## Sheets that contain bismuth: band gap, electron affinity and ionisation energy

Calculations with rSCAN in VASP 6.6.1 gave the band gap, electron affinity and ionisation energy listed here. The table holds 6 sheets that contain bismuth. Before these calculations, the structures had been relaxed with PBE+D3(BJ).

| crystal | form | band gap (eV) | electron affinity (eV) | ionisation energy (eV) |
|---|---|---|---|---|
| Bi2Te2Se | parallel, Te over Se | 0.689 | 4.567 | 5.26 |
| BiBr3 | single layer | 3.330 | 4.211 | 7.54 |
| Bi4Te2Se3S | 2 layers | 0.616 | 4.855 | 5.47 |
| BiSbTe2Se | single layer | 0.999 | 4.315 | 5.31 |
| MnBi2Te4 | single layer | 1.028 | 3.974 | 5.00 |
| Bi2Te3 | parallel, Te over a deeper Te | 0.756 | 4.387 | 5.14 |

Sort the crystals by electron affinity. The band gap then mostly falls along the list. So a larger electron affinity tends to go with a smaller band gap. The tendency does not hold for BiBr3 and MnBi2Te4. The electron affinity is 4.211 eV for BiBr3 and 3.974 eV for MnBi2Te4. The band gap is 3.330 eV for BiBr3 and 1.028 eV for MnBi2Te4, so larger for BiBr3. The largest band gap in the table belongs to BiBr3. The smallest belongs to Bi4Te2Se3S.